### Crystals of space group P2/m that contain oxygen and their lattice parameter b and transverse speed of sound

The table lists the lattice parameter b and transverse speed of sound of 14 crystals of space group P2/m that contain oxygen. We calculate all values with PBE in the unnamed code.

```json
[
  {"crystal": "ZrSi3O8", "b (Å)": 2.83, "transverse speed of sound (km/s)": 5.787},
  {"crystal": "Si3SnO8", "b (Å)": 2.83, "transverse speed of sound (km/s)": 5.494},
  {"crystal": "SiGe3O8", "b (Å)": 2.85, "transverse speed of sound (km/s)": 4.982},
  {"crystal": "Ti3GeO8", "b (Å)": 2.94, "transverse speed of sound (km/s)": 4.959},
  {"crystal": "Mg3ZnO4", "b (Å)": 3.02, "transverse speed of sound (km/s)": 4.807},
  {"crystal": "SiGeSn2O8", "b (Å)": 3.03, "transverse speed of sound (km/s)": 4.244},
  {"crystal": "Mg3CuO4", "b (Å)": 3.02, "transverse speed of sound (km/s)": 4.230},
  {"crystal": "Mg3CdO4", "b (Å)": 3.11, "transverse speed of sound (km/s)": 4.147},
  {"crystal": "SiSn3O8", "b (Å)": 3.12, "transverse speed of sound (km/s)": 3.909},
  {"crystal": "GeSn3O8", "b (Å)": 3.17, "transverse speed of sound (km/s)": 3.717},
  {"crystal": "ZrHf3O8", "b (Å)": 3.24, "transverse speed of sound (km/s)": 3.494},
  {"crystal": "Hf3GeO8", "b (Å)": 3.18, "transverse speed of sound (km/s)": 3.480},
  {"crystal": "Ca4SnPbO8", "b (Å)": 3.36, "transverse speed of sound (km/s)": 3.280},
  {"crystal": "Mg3HgO4", "b (Å)": 3.13, "transverse speed of sound (km/s)": 3.006}
]
```

The transverse speed of sound ranges from 3.006 km/s for Mg3HgO4 up to 5.787 km/s for ZrSi3O8. As a rule, the table shows a smaller lattice parameter b for crystals whose transverse speed of sound is higher. The trend breaks for ZrHf3O8 and Mg3HgO4. Although the transverse speed of sound of ZrHf3O8 is higher (3.494 km/s, compared with 3.006 km/s for Mg3HgO4), the lattice parameter b of ZrHf3O8 is larger (3.24 Å, compared with 3.13 Å). Here only one element changes, each time to the one below it in the same group, and the transverse speed of sound drops every time (Mg3ZnO4 4.807 km/s, Mg3CdO4 4.147 km/s, Mg3HgO4 3.006 km/s).